Mean nearest-neighbour distances of crystals that contain nitrogen

Below are the mean nearest-neighbour distances of 8 crystals that contain nitrogen. The calculations used PBE as implemented in VASP. Mean atomic masses need no calculation of the kind above. They are read off the chemical formula.

| crystal | structure | mean atomic mass (u) | mean nearest-neighbour distance (Å) |
|---|---|---|---|
| Ga3InAs3N | Pmm2 | 70.35 | 2.26 |
| Sc3Al3In2N8 | Pm | 34.84 | 1.99 |
| MgGeN2 | P-6m2 | 31.24 | 2.04 |
| Zr3HfN4 | P-3m1 | 63.52 | 2.29 |
| Hf3Nb2N5 | R-3m | 79.13 | 2.24 |
| ZrTa2Nb2MoN6 | P-6 | 68.24 | 2.09 |
| AlGa2In2N5 | C222 | 46.61 | 2.01 |
| YTaN2F2 | P-4m2 | 55.98 | 2.10 |

There is a tendency for the mean atomic mass to be higher when the mean nearest-neighbour distance is larger. The tendency does not hold for Zr3HfN4 and Hf3Nb2N5. Although Zr3HfN4 has a larger mean nearest-neighbour distance (2.29 Å against 2.24 Å), its mean atomic mass of 63.52 u is lower than the 79.13 u of Hf3Nb2N5. The mean nearest-neighbour distance ranges from 1.99 Å for Sc3Al3In2N8 to 2.29 Å for Zr3HfN4.

These results say nothing about whether each crystal can actually be made, and some are known only from calculations.